**Computed band gap, mean nearest-neighbour distance and density of states near the Fermi level, crystals of space group Cm that contain sulfur**

Calculated values of band gap, mean nearest-neighbour distance and density of states near the Fermi level follow for 8 crystals of space group Cm that contain sulfur. Method: r2SCAN+D3(BJ). Program: GPAW.

```
crystal    band gap (eV)  mean nearest-neighbour distance (Å)  DOS within 0.2 eV of the Fermi level (states/eV per atom)
TiMoS4              0.00                               2.4009                                                      0.551
Pt3TeSe4S           0.00                               2.4913                                                      0.140
MoSnS4              0.00                               2.4452                                                      0.290
NbWTe2S2            0.00                               2.5223                                                      0.601
ReWMoS6             0.00                               2.3794                                                      0.398
ReWS4               0.00                               2.3808                                                      0.444
ZrMoS4              0.00                               2.4471                                                      0.544
HfMoS4              0.00                               2.4462                                                      0.491
```

Knowing the density of states near the Fermi level of a crystal in this table says little about its mean nearest-neighbour distance.